**Computed mean nearest-neighbour distances for crystals that contain selenium**

For 9 crystals that contain selenium, the mean nearest-neighbour distances given below were calculated with MACE-MPA-0+D3(BJ) in MACE. The mean atomic mass is independent of the calculations, being determined by the formula.

| crystal | structure | mean atomic mass (u) | mean nearest-neighbour distance (Å) |
|---|---|---|---|
| SbAs3Te4Se2 | Pm | 101.5 | 2.823 |
| CdHgTeSe | Pmm2 | 129.9 | 2.720 |
| In4CdAs4Se | R3m | 95.0 | 2.637 |
| Zn2Cd2TeSe3 | Fmm2 | 90.0 | 2.540 |
| MgZnCd2Se4 | Pc | 78.8 | 2.538 |
| W2MoSe3S3 | Cm | 88.5 | 2.448 |
| W4Se3S5 | Cm | 94.4 | 2.438 |
| W2MoSeS5 | Cm | 78.1 | 2.420 |
| Cu4SeO | P-43m | 58.2 | 1.895 |

Crystals with a larger mean nearest-neighbour distance tend to have a higher mean atomic mass as well. Compared with W4Se3S5, MgZnCd2Se4 has a larger mean nearest-neighbour distance (2.538 Å against 2.438 Å) but a lower mean atomic mass (78.8 u against 94.4 u), contrary to the trend.